**Comparing crystals that contain cobalt by volume per atom and formation energy**

Here we look at 11 crystals that contain cobalt. For each one, the table gives the volume per atom and formation energy as calculated with PBEsol using GPAW.

```
crystal                volume per atom (Å³)  formation energy (eV/atom)
Co3Sn2SeS (R3m)                       15.49                      -0.364
LaCo2P2 (I4/mmm)                      15.47                      -1.071
Al6CoPt3 (P3m1)                       15.31                      -0.834
AlCoCu (half-Heusler)                 13.67                       0.243
TiCoRuMo (Pmmm)                       13.51                      -0.121
CoRu2W (P4/mmm)                       13.06                      -0.036
Co2Pd2Si5Ge (P4mm)                    13.02                      -0.251
Fe2CoPt (Cmcm)                        12.31                      -0.033
CoPdSi2 (P2_1)                        12.25                      -0.504
TiCoCu2 (P4mm)                        12.15                      -0.120
LaCoO3 (R-3c)                         10.87                      -2.307
```

Looking down the column, AlCoCu has the highest formation energy in the table (0.243 eV/atom), while LaCoO3 has the lowest (-2.307 eV/atom). It is worth checking whether formation energy and volume per atom are related. For these crystals, no clear link can be seen.